### Calculated density of states near the Fermi level and work function for films that contain molybdenum

For 12 films that contain molybdenum I calculated the density of states near the Fermi level and work function with LDA, using GPAW, and collected the results in the table below. Before these calculations, the structures had been relaxed with a different method, PBE.

```
crystal          crystal structure                     film  DOS within 0.2 eV of the Fermi level (states/eV per atom)  work function (eV)
Ru3Mo2(001)                      –  10 Å, Mo at the surface                                                      1.227                 5.0
RuMo(11-20)                WC type                    8.3 Å                                                      1.028                 4.5
PtMo(100)                        –  11 Å, Mo at the surface                                                      0.979                 5.4
AlMo3(010)                    Immm                    6.6 Å                                                      0.928                 5.0
TiMoC(11-20)                  P3m1                    6.0 Å                                                      0.898                 3.8
TiCu2Mo(010)                Pmn2_1                    9.6 Å                                                      0.889                 4.4
Co6MoSi6(10-11)             P6/mmm                   11.0 Å                                                      0.765                 5.1
Mo2N(11-20)                   R-3m                    5.8 Å                                                      0.733                 4.4
MoC(11-20)                 WC type                    5.8 Å                                                      0.588                 4.6
Mo4PC3(10-10)                    –   10 Å, P at the surface                                                      0.537                 5.3
Ga5Mo2(100)                 P4/mbm                    9.1 Å                                                      0.524                 4.8
MoSi2C3(010)                  Imm2                    9.7 Å                                                      0.359                 5.5
```

For these crystals, knowing the work function doesn't tell you much about the density of states near the Fermi level. If you sort by density of states near the Fermi level, Ru3Mo2(001) comes out on top with 1.227 states/eV per atom and MoSi2C3(010) at the bottom with 0.359 states/eV per atom.